The densities of some crystals of space group P-3m1 that contain phosphorus

For 7 crystals of space group P-3m1 that contain phosphorus, we worked out the densities. The method was PBEsol, and the program was VASP 6.6.1. The table shows the values. The mean atomic mass is fixed by the formula. The calculations do not change it.

```
crystal	mean atomic mass (u)	density (g/cm³)
Be2Sb3P	69	5.972
Sr2Sb3P	95	5.499
Ga2SbP3	59	5.424
Zn2AsP3	50	5.152
SrMn2P2	52	4.949
CaMn2P2	42	4.360
LiTi2P3	33	3.437
```

The density is highest for Be2Sb3P, at 5.972 g/cm³. It is lowest for LiTi2P3, at 3.437 g/cm³. There is a trend in the table. Crystals with a higher mean atomic mass tend to have a higher density. Sr2Sb3P does not fit the trend when compared with Be2Sb3P. It has the higher mean atomic mass of the two (95 u and 69 u). However, its density is lower (5.499 g/cm³ and 5.972 g/cm³). Density is mass per volume. Sr2Sb3P has heavier atoms, but its volume per atom is 28.8 Å³, while that of Be2Sb3P is 19.2 Å³. This is why Sr2Sb3P is less dense. The mean density is 5.632 g/cm³ for the 3 crystals that contain antimony. It is 4.474 g/cm³ for the other crystals.